Exercise: band gap and electron affinity for single layers

The band gap and electron affinity of 9 single layers were calculated with PBEsol+D3. The program was GPAW. The results are in the table. All structures were first relaxed. This was done with PBEsol.

| crystal | band gap (eV) | electron affinity (eV) |
|---|---|---|
| InSbTe2Se | 0.6 | 4.73 |
| PbP | 0.7 | 4.52 |
| Al4Te2SeS | 1.6 | 4.03 |
| As2S3 | 1.9 | 3.84 |
| SiP | 1.8 | 3.84 |
| GeP | 1.7 | 3.80 |
| CaMg2Cl6 | 5.5 | 2.87 |
| CaMg2Br6 | 4.7 | 2.84 |
| CaMg2I6 | 3.8 | 2.74 |

Crystals with a larger band gap mostly have a smaller electron affinity. CaMg2Cl6 has a larger band gap than CaMg2I6 (5.5 eV against 3.8 eV). Yet its electron affinity is larger: 2.87 eV against 2.74 eV. Take the 3 crystals that contain calcium. Their band gap is 4.7 eV on average. The remaining crystals average 1.4 eV. The band gap ranges from 0.6 eV for InSbTe2Se to 5.5 eV for CaMg2Cl6.